**Longitudinal speed of sound, elastic constant C11 and elastic constant C12 of crystals that contain aluminium from calculation**

For 13 crystals that contain aluminium, the longitudinal speed of sound, elastic constant C11 and elastic constant C12 were calculated with PET-OMat-S using UPET 0.3.1 and are given below.

```
crystal,structure,longitudinal speed of sound (km/s),C11 (GPa),C12 (GPa)
HfAlPd6,P4/mmm,4.752,227.13,136.4
Ta6AlNi,Pm-3,4.438,347.57,86.6
TiTaAlRu,P4mm,5.104,298.49,82.5
AlNiCu,P3m1,5.531,200.15,98.8
AlMo3,Pm-3n,6.301,342.80,145.6
MnAlMo,I4mm,6.741,321.61,136.7
Sc2AlFeO6,R-3,8.171,338.55,149.6
AlIn2As3,P-3m1,3.869,89.97,44.3
Al6Ni2PtRh3,P4mm,5.743,244.28,128.8
AlNi,R-3m,6.029,194.79,94.2
ScAlGa2N4,R3m,8.268,428.49,127.3
La3Al,Cu3Au type,3.166,50.59,28.0
Zr6AlSn,Pm-3,4.720,165.24,57.3
```

In general, the elastic constant C11 is higher where the longitudinal speed of sound is higher. AlNi does not follow this tendency: its longitudinal speed of sound is higher than that of Ta6AlNi (6.029 km/s compared with 4.438 km/s), yet its elastic constant C11 is lower (194.79 GPa compared with 347.57 GPa).